The table lists 11 cadmium-doped crystals with their change in volume per atom and substitution energy. All values were calculated with SevenNet-l3i5 in SevenNet.

```
crystal    crystal structure                      defect  change in volume (%)  substitution energy (eV)
AlF3                    Cmcm  Cd-doped, cell of 24 atoms                 8.995                     7.955
Al4Bi2O9                Pbam  Cd-doped, cell of 30 atoms                 6.677                     7.004
GaBO3                   R-3c  Cd-doped, cell of 40 atoms                 4.513                     7.816
AlCu                    C2/m  Cd-doped, cell of 30 atoms                 1.459                     0.448
CaAgP                  P-62m  Cd-doped, cell of 27 atoms                 1.014                     0.028
InP                 wurtzite  Cd-doped, cell of 36 atoms                 0.022                     0.443
InPt7                  Fm-3m  Cd-doped, cell of 64 atoms                -0.029                     0.663
TlBi2                 P6/mmm  Cd-doped, cell of 36 atoms                -0.100                     0.138
Hf4AlInC2              P-6m2  Cd-doped, cell of 32 atoms                -0.118                     0.527
AlInO2              P6_3/mmc  Cd-doped, cell of 32 atoms                -0.310                    -0.076
Li                      R-3m  Cd-doped, cell of 48 atoms                -0.885                    -0.752
```

The substitution energy mostly rises with the change in volume per atom. Crystals with a larger change in volume per atom usually show a higher substitution energy. Cd-doped CaAgP and Cd-doped Hf4AlInC2 go against this tendency. Cd-doped CaAgP has the larger change in volume per atom of the two (1.014 % against -0.118 %). Yet its substitution energy is lower (0.028 eV against 0.527 eV).

The pure elements serve as the source and sink of exchanged atoms. All defects are neutral.